The following table reports calculated density and volume per atom for 10 crystals that contain tin. The calculations were made with vdW-DF-C09, and SIESTA was used throughout. The mean atomic mass given in the table is determined by the composition alone and does not derive from the calculations.

```
crystal,density (g/cm³),mean atomic mass (u),volume per atom (Å³)
ZrHf2SnO8 (P1),8.175,57.9,11.763
Si2Ge3SnN8 (Pm),4.787,36.1,12.510
CaTiSnPbO6 (F-43m),6.663,51.0,12.707
GeSnS2 (Pmc2_1),4.831,63.9,21.951
LaAuSn (P6_3mc),9.890,151.5,25.440
MgSn7O8 (R3m),5.629,61.5,18.130
TiNi2Sn (Heusler),8.470,71.0,13.917
InNi2Sn (Heusler),9.465,87.7,15.392
SnSeS (Cm),5.240,76.6,24.267
TiGe4SnO12 (C2),4.528,36.1,13.225
```

The mean atomic mass generally increases with the volume per atom. Where the volume per atom is larger, the mean atomic mass is for the most part higher too. Compare TiGe4SnO12 and ZrHf2SnO8: the volume per atom is larger for TiGe4SnO12 (13.225 Å³ against 11.763 Å³), whereas the mean atomic mass of TiGe4SnO12 is lower (36.1 u against 57.9 u). This does not follow the tendency. A further exception is found in GeSnS2 and InNi2Sn: GeSnS2 has the larger volume per atom (21.951 Å³ against 15.392 Å³), yet its mean atomic mass (63.9 u) is lower than that of InNi2Sn (87.7 u). The largest volume per atom in the table belongs to LaAuSn (25.440 Å³). The smallest is that of ZrHf2SnO8 (11.763 Å³).